Here are 9 crystals that contain zinc with their mean nearest-neighbour distance, formation energy, band gap and density. These values come from vdW-DF-cx calculations run in SIESTA 5.4.2.

```
crystal	structure	mean nearest-neighbour distance (Å)	formation energy (eV/atom)	band gap (eV)	density (g/cm³)
Mg3Zn2O5	R-3m	2.1256	-2.383	2.848	4.85
MgZn2Ge3O6	P3m1	2.0410	-1.378	0.804	4.55
MgZn2Hg3O6	P3m1	2.0443	-1.177	0.000	8.14
HfZn4Si2GeN8	P1	1.8641	-0.970	2.582	6.18
ZnPbS2	Cm	2.4387	-0.663	0.921	5.94
CaLi4ZnSn2	R-3m	2.7770	-0.379	0.000	3.96
ZnPb2Te3	P-3m1	3.0781	-0.295	0.000	7.81
ZnCdSb4	F222	2.7843	0.096	0.000	6.18
ZnBe5	P6/mmm	2.1913	0.128	0.000	3.29
```

On the whole, formation energy and mean nearest-neighbour distance rise together here. Where the formation energy is higher, the mean nearest-neighbour distance is usually larger as well. For HfZn4Si2GeN8 and Mg3Zn2O5, the formation energy is −0.970 eV/atom and −2.383 eV/atom, and the mean nearest-neighbour distance is 1.8641 Å and 2.1256 Å. Here the crystal with the higher formation energy has the smaller mean nearest-neighbour distance, against the tendency. The largest mean nearest-neighbour distance in the table belongs to ZnPb2Te3 (3.0781 Å). The smallest belongs to HfZn4Si2GeN8 (1.8641 Å).